**Crystals that contain magnesium: band gaps**

This table covers 15 crystals that contain magnesium. It gives their band gaps, calculated with PBE. The program was Quantum ESPRESSO 7.5. A relaxation with r2SCAN preceded these calculations. Mean atomic mass comes from the chemical formula alone, not from the calculations.

| crystal | structure | mean atomic mass (u) | band gap (eV) |
|---|---|---|---|
| Mg4PbAs2P2 | P4/mmm | 57.36 | 0.00 |
| MgGe2B2 | Pnnm | 38.24 | 0.00 |
| MgPt | P2_13 | 109.69 | 0.00 |
| Mg4PbBi2P2 | P4/mmm | 87.15 | 0.00 |
| MgPt | CsCl type | 109.69 | 0.00 |
| Mg2Si | antifluorite | 25.56 | 0.20 |
| Mg2ZnCdO4 | Pm | 36.30 | 1.20 |
| Mg2HfTiO6 | Fm-3m | 37.10 | 1.24 |
| MgZnO2 | P-6m2 | 30.42 | 1.32 |
| MgB2C2 | Pnnm | 13.99 | 1.34 |
| Mg2PbTe2Se | Imm2 | 98.33 | 1.37 |
| CaMgF4 | P4/mmm | 23.40 | 6.41 |
| CaMg3F8 | Pm-3m | 22.08 | 6.44 |
| Ca3MgF8 | Pm-3m | 24.71 | 6.54 |
| MgF2 | fluorite | 20.77 | 6.62 |

The mean band gap is 6.50 eV for the 4 crystals that contain fluorine, and 0.61 eV for the rest. The band gap and the mean atomic mass tend to move in opposite directions. A larger band gap usually comes with a lower mean atomic mass. Not every pair fits. For Mg2PbTe2Se the band gap is 1.37 eV and the mean atomic mass is 98.33 u. For Mg2Si they are 0.20 eV and 25.56 u. The mean atomic mass of Mg2PbTe2Se is higher, although its band gap is larger.

With PBE, band gaps usually come out too small.